# A survey of band gap and electron affinity in sheets that contain germanium

This table gathers the band gap and electron affinity of 8 sheets that contain germanium, all computed at the rev-vdW-DF2 level with VASP.

```
crystal                       form  band gap (eV)  electron affinity (eV)
GePbO2                    2 layers            2.0                     2.7
GeC          turned 180°, C over C            1.7                     3.2
Ge4SeS3               single layer            1.1                     3.6
Ge6Sn2Se5S3           single layer            1.1                     3.8
GeI2                  single layer            2.1                     3.9
Ge2IN                 single layer            0.9                     4.4
La2GeBr2              single layer            0.4                     4.5
GePbPBr                   2 layers            0.6                     4.8
```

Where the band gap is larger, the electron affinity is generally smaller. The tendency does not hold everywhere. For GeI2, the band gap is 2.1 eV, above the 1.7 eV of GeC, but the electron affinity of GeI2, 3.9 eV, is larger than that of GeC, 3.2 eV. Among these crystals, GeI2 has the largest band gap, at 2.1 eV, and La2GeBr2 the smallest, at 0.4 eV.